For 11 crystals of space group I4_1/amd I give here the shear modulus and elastic constant C12. The values come from my own calculations with SevenNet-0, run in SevenNet.

| crystal | shear modulus (GPa) | C12 (GPa) |
|---|---|---|
| BSbO4 | 112.69 | 20.90 |
| HfSiO4 | 98.83 | 74.15 |
| ZrSiO4 | 90.50 | 65.08 |
| SnSiO4 | 88.96 | 62.71 |
| HfNbO4 | 73.74 | 131.68 |
| TiO2 | 49.00 | 155.03 |
| CaZnO2 | 48.15 | 62.49 |
| HfO2 | 48.04 | 93.21 |
| SnO2 | 39.79 | 71.65 |
| ZrSiS4 | 25.99 | 37.21 |
| LuAsS4 | 15.76 | 15.88 |

The highest shear modulus in the table belongs to BSbO4 (112.69 GPa), the lowest to LuAsS4 (15.76 GPa). Knowing the elastic constant C12 of a crystal in this table tells little about its shear modulus. With elastic constants C12 of 62.71 GPa and 62.49 GPa, SnSiO4 and CaZnO2 are almost alike in this respect. Their shear moduli, 88.96 GPa and 48.15 GPa, are not.